Crystals that contain aluminium compared by bulk modulus and electron mean free path at 300 K

Here we compare 15 crystals that contain aluminium. For each one the table gives the bulk modulus and electron mean free path at 300 K. The values come from PBEsol calculations in the unnamed code.

```
crystal       structure  bulk modulus (GPa)  electron mean free path at 300 K (nm)
Al2W3Mo3            R32              253.72                                    6.1
NbAl2Ru3         P4/mmm              229.58                                   14.5
Al2RhRu         Heusler              218.00                                   39.8
Al4CuRh5         P4/mmm              212.50                                   25.4
V2AlC              R-3m              174.51                                    4.0
Ti3VAl2N2          P3m1              171.15                                    5.8
TiAlMo2          P4/mmm              169.08                                    5.0
TiAlNiCu          F-43m              165.45                                    5.1
Al3Rh        Cu3Au type              147.39                                   11.0
Ti4AlInC2         P-6m2              142.80                                   17.3
Al2NiAg         Heusler              141.91                                   16.6
Zr3Al3NiCu2       P-62m              137.54                                    4.5
Al5Cu              Pmmm               94.38                                   14.7
Al7Ag              Cmmm               87.25                                   13.6
YAl3         Cu3Au type               80.93                                   18.0
```

The electron mean free path at 300 K of Al2RhRu is 39.8 nm. This is the longest value here. The shortest value belongs to V2AlC, at 4.0 nm. We find no clear link between the bulk modulus and the electron mean free path at 300 K in these crystals. Group the crystals. Those that contain rhodium (3 of them) average 25.4 nm in electron mean free path at 300 K. The remaining ones average 10.4 nm.